# Band gaps of crystals that contain oxygen

Here we look at 10 crystals that contain oxygen. The table shows their band gaps. We calculated these values with revTPSS, using VASP. The structures used here were not relaxed with the same method. They were relaxed beforehand with PBEsol. The average atomic mass is given for reference. It follows from the formula of each crystal.

```
crystal    structure  mean atomic mass (u)  band gap (eV)
HfWO5             Pm                    63          0.417
Ba2ScTaO6     P4/mmm                    60          1.127
Sb2O3           Pccn                    58          1.910
CaSn2PbO6     P4/mmm                    58          1.991
Ca3GeO         Pm-3m                    42          0.000
FeO        rock salt                    36          0.000
NaCuO         P4/mmm                    34          0.525
Ca2ZrTiO6     P4/mmm                    32          1.765
TiV3O8          P2/m                    27          0.000
TiO2        P4_2/mnm                    27          2.008
```

Does the mean atomic mass depend on the band gap here? The table gives no clear sign of it. Look at CaSn2PbO6 and TiO2. They nearly share the same band gap: 1.991 eV against 2.008 eV. But the mean atomic mass of CaSn2PbO6 is 58 u, while that of TiO2 is 27 u.